For 12 crystals that contain lead, the density and volume per atom were calculated with PBEsol, using GPAW. The results are given in the following table. Values of the mean atomic mass were taken from the chemical formula and did not come from the calculations. The calculations themselves did not show that all the crystals were attainable, and some were known only as theoretical structures.

```
crystal      structure  mean atomic mass (u)  density (g/cm³)  volume per atom (Å³)
CaZrTiPbO6          Pm                    48              6.0                13.287
ZrTiPb2O6         P4mm                    65              8.0                13.497
Cs4Sn3PbF12      Im-3m                    66              5.2                21.167
Ag2GePbS4          I-4                    78              5.3                24.327
Nb6GePb          P-6m2                   105              9.7                17.833
LiPb              Amm2                   107              7.8                22.891
Ge4SnPb3          Pmm2                   129              7.0                30.651
Pb5TeS4           I4/m                   129              7.9                27.159
MgPb3Te2Se2       P3m1                   132              5.9                37.547
PbSb2Te4         I-4m2                   137              6.8                33.307
Pb2TeS          P4/nmm                   144              8.1                29.570
AuPb2           I4/mcm                   204             13.3                25.377
```

The largest volume per atom in the table was found for MgPb3Te2Se2 (37.547 Å³), the smallest for CaZrTiPbO6 (13.287 Å³). On the whole, the mean atomic mass increased with the volume per atom, so that crystals with a larger volume per atom mostly had a higher mean atomic mass.

A comparison of Ge4SnPb3 and AuPb2 gave a contrary result: Ge4SnPb3 had a larger volume per atom (30.651 Å³, against 25.377 Å³ for AuPb2), but its mean atomic mass was lower (129 u, against 204 u). A further exception was MgPb3Te2Se2, which had a larger volume per atom than Pb2TeS (37.547 Å³ against 29.570 Å³), yet its mean atomic mass of 132 u was lower than that of Pb2TeS, at 144 u. A mean volume per atom of 31.896 Å³ was found for the 4 crystals that contain tellurium, and one of 21.129 Å³ for the rest.